### A comparison of elastic constant C13 and bulk modulus for crystals that contain carbon

The 12 crystals that contain carbon in the table below are compared by their elastic constant C13 and bulk modulus, which were computed with UPET at the PET-OMat-S level.

```
crystal	structure	C13 (GPa)	bulk modulus (GPa)
GeSn3C2	I-4m2	58	77
Ge3C	P6_3mc	53	81
Zr5Si2C3	R-3m	100	154
Hf5TaSi2C4	P-3m1	123	189
TiSi4C5	P3m1	63	191
Si4GeC5	I-4m2	116	198
HfNb3Mo2C3	P3m1	133	210
NbCrC2	P4/mmm	74	210
HfTa2C3	P-3m1	176	281
RuBC	P6_3mc	150	305
TaNbWC3	I4mm	155	309
WMo2C3	P-6m2	170	356
```

Of all the crystals in the table, HfTa2C3 has the highest elastic constant C13 at 176 GPa, while Ge3C has the lowest elastic constant C13 at 53 GPa. Crystals with a higher bulk modulus tend to have a higher elastic constant C13 as well, although this is a general tendency and not a strict rule.

One exception can be seen when comparing NbCrC2 with Hf5TaSi2C4. Although NbCrC2 has the higher bulk modulus (210 GPa against 189 GPa), its elastic constant C13 of 74 GPa is lower than that of Hf5TaSi2C4, which is 123 GPa. A useful comparison is between Hf5TaSi2C4 and TiSi4C5: their bulk modulus is very similar at 189 GPa and 191 GPa, while their elastic constant C13 is clearly different at 123 GPa and 63 GPa. If the table is split into the 3 crystals that contain germanium and the others, the mean elastic constant C13 is 76 GPa for the first group and 127 GPa for the second.